The Fermi velocity, maximum zone-centre phonon frequency without LO shift and lattice parameter a in this table come from r2SCAN calculations in the unnamed plane-wave code and cover 7 crystals of the CdI2 type.

| crystal | mean Fermi velocity (×10⁵ m/s) | max. phonon at Γ, no LO shift (cm⁻¹) | a (Å) |
|---|---|---|---|
| PtTe2 | 5.05 | 168 | 4.05 |
| In2Ni | 6.12 | 205 | 3.22 |
| V2B | 3.38 | 657 | 2.93 |
| Cu2Ru | 4.53 | 241 | 2.60 |
| Ti2N | 2.26 | 571 | 2.99 |
| Al2Co | 5.36 | 350 | 2.75 |
| In2Cu | 11.48 | 174 | 3.35 |

As a rule, the larger the lattice parameter a, the lower the maximum zone-centre phonon frequency without LO shift, although the trend is not strict. V2B does not fit the trend. Compared with Cu2Ru, its lattice parameter a is larger (2.93 Å against 2.60 Å), while its maximum zone-centre phonon frequency without LO shift is higher (657 cm⁻¹ against 241 cm⁻¹).